Calculated values: volume per atom and density of crystals of space group Amm2

For 8 crystals of space group Amm2, the table gives the volume per atom and density as calculated with PBE in VASP.

| crystal | volume per atom (Å³) | density (g/cm³) |
|---|---|---|
| MgO | 9.62 | 3.5 |
| Ga4SbAs3 | 25.34 | 5.1 |
| TiMoSi6 | 14.67 | 4.4 |
| LuSc | 26.96 | 6.8 |
| SiB6 | 8.58 | 2.6 |
| LiF | 9.82 | 2.2 |
| BeB2P3 | 13.96 | 2.5 |
| CoSi2 | 12.83 | 5.0 |

A higher density mostly goes with a larger volume per atom. Compared with BeB2P3, MgO has the higher density (3.5 g/cm³ against 2.5 g/cm³), yet its volume per atom is smaller, at 9.62 Å³ against 13.96 Å³. Density is the mean atomic mass divided by the volume per atom. With mass in u and volume in Å³, multiplying by 1.6605 gives g/cm³. Among these crystals, LuSc has the largest volume per atom, at 26.96 Å³, and SiB6 the smallest volume per atom, at 8.58 Å³.